# Comparing density and volume per atom in crystals that contain vanadium

Each row is one of 14 crystals that contain vanadium, with its density and volume per atom as calculated with PBEsol in Quantum ESPRESSO 7.5.

```
crystal      structure  density (g/cm³)  volume per atom (Å³)
NbV5Pt2          P-4m2             10.9                 14.03
Ta3VC2        P6_3/mmc             13.2                 12.96
ScVMnCo           P4mm              6.7                 12.94
HfVO4          P-42_1m              7.4                 11.00
Ti2Ta4NbVB8       C2/m              9.5                 11.43
Ti4V3N7           C2/m              5.9                  8.94
NaLiV2O6          C2/c              2.8                 13.50
Nb3V             Fm-3m              8.3                 16.40
Ta2V3Si       P6_3/mmc             10.5                 14.27
HfTiVN3          P-3m1              9.1                  9.73
ZrTiV2Si8         C222              4.7                 13.72
V2S5            I4/mmm              2.2                 28.28
TaNbVN3           P3m1             10.4                  9.78
Ta3VN4           P-6m2             13.3                 10.12
```

Of all the crystals here, V2S5 gives the largest volume per atom, 28.28 Å³, and Ti4V3N7 the smallest volume per atom, 8.94 Å³. Knowing the volume per atom of one of these crystals wouldn't let us guess its density with any confidence. Here the relation is simple. Density equals mean atomic mass over volume per atom, and with u and Å³ the factor 1.6605 converts the result to g/cm³. Now Ta3VC2 and ScVMnCo are almost equal in volume per atom, 12.96 Å³ and 12.94 Å³, yet their density differs clearly, 13.2 g/cm³ against 6.7 g/cm³.